The electron affinity and effective hole mass below are computed values. We got them with r2SCAN in VASP, for 11 sheets that contain sulfur.

```
crystal,electron affinity (eV),hole mass (mₑ)
Pd2Pt2TeSe4S3,4.086,1.052
Bi2Sb2Te4SeS,4.397,0.476
ReMoS4,4.431,1.030
ZrS3,4.766,0.639
PtSnSe2S2,4.804,0.415
Hf3TeSeS4,4.913,0.266
Zr2PtSe2S4,4.961,0.453
Zr3Se2S4,5.193,0.266
ZrS2,5.228,0.284
HfTiS4,5.684,0.216
GeSeS,5.716,0.361
```

The electron affinity runs from 4.086 eV for Pd2Pt2TeSe4S3 up to 5.716 eV for GeSeS. Now compare the effective hole mass with the electron affinity. A larger effective hole mass mostly comes with a smaller electron affinity. But look at GeSeS and Hf3TeSeS4. GeSeS has the larger effective hole mass, 0.361 mₑ against 0.266 mₑ. Yet its electron affinity is larger: 5.716 eV against 4.913 eV.